The following entries cover 13 crystals that contain oxygen. Their formation energy and Debye temperature are calculated values, obtained with PBEsol in VASP. The mean atomic mass is not a calculated result but follows directly from the formula.

| crystal | formation energy (eV/atom) | elastic Debye temperature (K) | mean atomic mass (u) |
|---|---|---|---|
| Al3GaO6 (R3) | -2.85 | 866.6 | 25 |
| NaScTi2O6 (Fm-3m) | -2.79 | 741.3 | 26 |
| Mg6CdO7 (I4/mmm) | -2.51 | 729.9 | 26 |
| Al2Ga2SiO8 (C2/m) | -2.60 | 727.9 | 27 |
| Mg2TiSnO6 (R3) | -2.61 | 614.2 | 31 |
| Si2GeSnO8 (Imm2) | -2.20 | 756.8 | 31 |
| AlInO3 (R3c) | -2.36 | 619.7 | 38 |
| LaLuAl2O6 (Fm-3m) | -3.32 | 663.6 | 46 |
| InOF (R-3m) | -2.01 | 373.9 | 50 |
| YScTa2O8 (P2) | -3.31 | 384.5 | 52 |
| AgReO4 (I4_1/a) | -1.20 | 169.0 | 60 |
| Ba2TaSnO6 (Fm-3m) | -2.63 | 406.1 | 67 |
| Hf2N2O (I4/mmm) | -2.34 | 308.8 | 80 |

In this table the highest Debye temperature belongs to Al3GaO6 (866.6 K) and the lowest to AgReO4 (169.0 K). As a rule, though not without exceptions, the crystals whose mean atomic mass is higher have the lower Debye temperature. The tendency does not hold for Si2GeSnO8 and Mg6CdO7. With a mean atomic mass of 31 u, Si2GeSnO8 exceeds Mg6CdO7 (26 u), while its Debye temperature of 756.8 K is higher than the 729.9 K of Mg6CdO7. Crystals that contain aluminium, 4 in number, show a mean Debye temperature of 719.5 K, compared with 498.3 K for the rest.